Calculated values of band gap and elastic constant C44 follow for 10 crystals that contain sulfur. Method: AM05. Program: SIESTA 5.4.2.

\begin{tabular}{lrrr}
\hline
crystal & structure & band gap (eV) & C44 (GPa) \\
\hline
Ga2CdS4 & I-4 & 2.3 & 33 \\
LiAl5S8 & F-43m & 2.1 & 57 \\
NbCu3S4 & P-43m & 1.7 & 19 \\
HfSF2 & P4/mmm & 1.4 & 26 \\
CdS & wurtzite & 1.3 & 14 \\
ZrSF2 & P4/mmm & 1.1 & 21 \\
TiSF2 & P4/mmm & 0.2 & 34 \\
Hg2SeS & P-4m2 & 0.0 & 19 \\
ReTeS & F-43m & 0.0 & 49 \\
LaS & rock salt & 0.0 & 24 \\
\hline
\end{tabular}

There is no clear trend between the band gap and the elastic constant C44 here.